**Worked example: shear modulus and maximum zone-centre phonon frequency without LO shift of crystals of two elements**

For 14 crystals of two elements, the shear modulus and maximum zone-centre phonon frequency without LO shift are given in the following table. The values were obtained from calculations with Tersoff in LAMMPS. The column of mean atomic mass was not produced by the calculations. It is simply worked out from the formula.

| crystal | structure | mean atomic mass (u) | shear modulus (GPa) | max. phonon at Γ, no LO shift (cm⁻¹) |
|---|---|---|---|---|
| SiC | P3m1 | 20.0 | 182.1 | 990 |
| Si9C | R3m | 26.5 | 53.2 | 1117 |
| Si7Ge3 | Cm | 41.4 | 54.3 | 523 |
| Si5Ge3 | Amm2 | 44.8 | 41.3 | 516 |
| Si7Ge5 | P3m1 | 46.6 | 55.0 | 521 |
| SiGe | Pmm2 | 50.4 | 56.3 | 503 |
| SiGe | R-3m | 50.4 | 55.7 | 502 |
| SiGe | zinc blende | 50.4 | 57.0 | 447 |
| Si3Ge5 | P-43m | 55.9 | 57.2 | 439 |
| SiGe7 | P-43m | 67.1 | 57.7 | 411 |
| SiGe7 | Amm2 | 67.1 | 42.1 | 419 |
| SiGe9 | I-4m2 | 68.2 | 57.8 | 432 |
| GaAs | zinc blende | 72.3 | 38.6 | 349 |
| GaAs | wurtzite | 72.3 | 39.2 | 349 |

The shear modulus does not follow the mean atomic mass in any clear way for the crystals listed here. The highest shear modulus in the table is found for SiC (182.1 GPa), and the lowest shear modulus for GaAs (zinc blende) (38.6 GPa).